## Calculated change in volume per atom and distance to the site's neighbours of point defects in crystals that contain zinc

MACE calculations at the MACE-MPA-0 level were carried out for 16 point defects in crystals that contain zinc, and the resulting change in volume per atom and distance to the site's neighbours are tabulated below.

```
crystal     crystal structure                                            defect  change in volume (%)  mean distance to neighbours (Å)
Y3ZnTlP4                P-43m                        Hg-doped, cell of 36 atoms                -1.622                           2.8565
Y4MgZnSe8               F-43m                         S-doped, cell of 28 atoms                -0.878                           2.6969
ZnPtSn2                 P-3m1                        Fe-doped, cell of 36 atoms                -0.864                           2.6384
Mg2Zn3O5                  R3m                                          11.1% Al                -0.546                           1.8134
MgZn5S6                    Cm                        Ga-doped, cell of 36 atoms                -0.475                           2.3255
ZnTe                 wurtzite                        Fe-doped, cell of 36 atoms                -0.370                           2.6495
ZnS               zinc blende                                           3.7% Rh                 0.213                           2.3692
Zn3N2                    Ia-3                         C-doped, cell of 40 atoms                 0.283                           2.0953
Zn6SeS5                  P3m1                         P-doped, cell of 48 atoms                 0.381                           2.2993
Mg2Zn3CdS6               P3m1                                           16.7% P                 0.625                           2.3988
ZnNiSn2                 P-3m1  16.7% Ag, −2% biaxial strain in the (0001) plane                 1.008                           2.8058
InGaZnO4                  R3m                        Ta-doped, cell of 28 atoms                 1.496                           2.0375
ZnHgSe2                  P3m1                        Bi-doped, cell of 32 atoms                 1.496                           2.7749
MgZnSe2                 I-42d                        Sb-doped, cell of 32 atoms                 1.828                           2.8607
ZnCdSiO4           I2_12_12_1                        In-doped, cell of 28 atoms                 4.434                           2.0642
MgZnSi2O6                  R3                        In-doped, cell of 40 atoms                 4.506                           2.1302
```

The largest distance to the site's neighbours in the table is found for Sb-doped MgZnSe2 (2.8607 Å), the smallest for Mg2Zn3O5 with 11.1% Al (1.8134 Å). The values in the table give no indication of a clear link between the distance to the site's neighbours and the change in volume per atom. Although Hg-doped Y3ZnTlP4 and Sb-doped MgZnSe2 have almost equal distances to the site's neighbours, 2.8565 Å and 2.8607 Å, their changes in volume per atom are clearly different, at -1.622 % and 1.828 %.